All values in the table were calculated with PET-OMat-S in UPET and give the change in volume per atom, substitution energy and distance to the site's neighbours of 10 tantalum-doped crystals that contain oxygen.

```
crystal	crystal structure	defect	change in volume (%)	substitution energy (eV)	mean distance to neighbours (Å)
ThGeO4	I4_1/amd	Ta-doped, cell of 36 atoms	-3.9	5.46	2.2021
ZrHf3O8	P-4m2	Ta-doped, cell of 48 atoms	-0.8	2.15	1.9360
ZrNbO4	P-4m2	Ta-doped, cell of 24 atoms	-0.6	2.68	1.9371
NbAlO4	C2/m	Ta-doped, cell of 36 atoms	-0.2	-1.07	2.0298
Ba2TiSnO6	Fm-3m	Ta-doped, cell of 40 atoms	-0.4	-4.54	2.0272
MgSnO3	R-3	Ta-doped, cell of 40 atoms	-0.6	-3.51	2.0309
SrHfO3	Pnma	Ta-doped, cell of 40 atoms	-0.4	2.32	2.0264
HfO2	P4_2/nmc	Ta-doped, cell of 24 atoms	-1.7	3.49	1.9981
ZrHfSiGeO8	I-4	Ta-doped, cell of 48 atoms	-1.0	2.08	2.1429
Ca2Sn3O8	C2/m	Ta-doped, cell of 26 atoms	0.1	-3.01	2.0260
```

Of all entries, Ta-doped ThGeO4 has the largest distance to the site's neighbours and Ta-doped ZrHf3O8 the smallest distance to the site's neighbours, with 2.2021 Å and 1.9360 Å. For these crystals, distance to the site's neighbours and change in volume per atom are not clearly related. The defects are neutral, and their energies refer to atoms exchanged with the pure elements.